### Crystals of space group Fm-3m and their formation energy, density and mean nearest-neighbour distance

For 10 crystals of space group Fm-3m, we calculated the formation energy, density and mean nearest-neighbour distance with PBEsol as implemented in SIESTA. The mean atomic mass follows from the formula alone and does not come from the calculations.

| crystal | formation energy (eV/atom) | mean atomic mass (u) | density (g/cm³) | mean nearest-neighbour distance (Å) |
|---|---|---|---|---|
| SiF3 | -2.5621 | 21 | 2.40 | 1.78 |
| Mg2CuAuF6 | -2.2671 | 42 | 5.86 | 2.12 |
| Sr2CdReO6 | -2.2327 | 57 | 6.88 | 2.13 |
| TiMoPb2O6 | -2.1054 | 65 | 8.75 | 2.14 |
| Na6CdBr8 | -1.6323 | 59 | 3.55 | 2.88 |
| K2WCl6 | -1.4977 | 53 | 3.47 | 2.60 |
| Na6Se2ClO8F | -1.4796 | 27 | 2.81 | 2.00 |
| Cs2CuAsI6 | -1.0253 | 117 | 5.21 | 3.07 |
| NiCu7 | 0.0035 | 63 | 9.42 | 2.50 |
| GaPb3 | 0.0868 | 173 | 10.14 | 3.33 |

On the whole, the formation energy and the mean nearest-neighbour distance rise together, with a higher formation energy mostly matching a larger mean nearest-neighbour distance. The tendency does not hold for Na6Se2ClO8F and TiMoPb2O6. Although Na6Se2ClO8F has a higher formation energy, -1.4796 eV/atom compared with -2.1054 eV/atom, its mean nearest-neighbour distance of 2.00 Å is smaller than the 2.14 Å of TiMoPb2O6. The formation energy is highest for GaPb3 and lowest for SiF3.